In this example we look at 13 crystals that contain silver. For each of them the table gives the minimum direct gap and effective hole mass, all calculated with r2SCAN using GPAW. Before these calculations, the crystal structures had already been relaxed with a different method, PBEsol.

| crystal | minimum direct gap (eV) | hole mass (mₑ) |
|---|---|---|
| RbAgCl2 (P-3m1) | 3.192 | 1.54 |
| AgPN2 (I-42d) | 3.128 | 1.30 |
| ScAgO2 (I4_1/amd) | 2.498 | 1.27 |
| RbAgBr2 (P-3m1) | 2.881 | 1.15 |
| RbAgI2 (P-3m1) | 2.950 | 0.89 |
| AlGaAg2S4 (I-4) | 1.970 | 0.66 |
| AlAgAs2P2 (C2) | 1.458 | 0.55 |
| BaAgTeF (P4/nmm) | 2.180 | 0.52 |
| Ag2HgI4 (P-42m) | 1.417 | 0.52 |
| Ga2AgAuS4 (P222_1) | 0.883 | 0.40 |
| GaAgSe2 (I-42d) | 0.768 | 0.22 |
| GaCd2AgTe4 (I-42m) | 0.974 | 0.22 |
| GaAgTe2 (I-42d) | 0.751 | 0.16 |

There is a clear trend between the effective hole mass and the minimum direct gap. On the whole, the crystals with a larger effective hole mass also show a larger minimum direct gap. Not every pair follows the trend, however. ScAgO2 has a larger effective hole mass than RbAgI2, with 1.27 mₑ compared with 0.89 mₑ, but its minimum direct gap of 2.498 eV is smaller than the 2.950 eV of RbAgI2. Reading down the column, we find that the effective hole mass is largest for RbAgCl2, at 1.54 mₑ, and smallest for GaAgTe2, at 0.16 mₑ. The series RbAgCl2 1.54 mₑ, RbAgBr2 1.15 mₑ, RbAgI2 0.89 mₑ, in which a single element moves down its group, shows an effective hole mass that decreases step by step.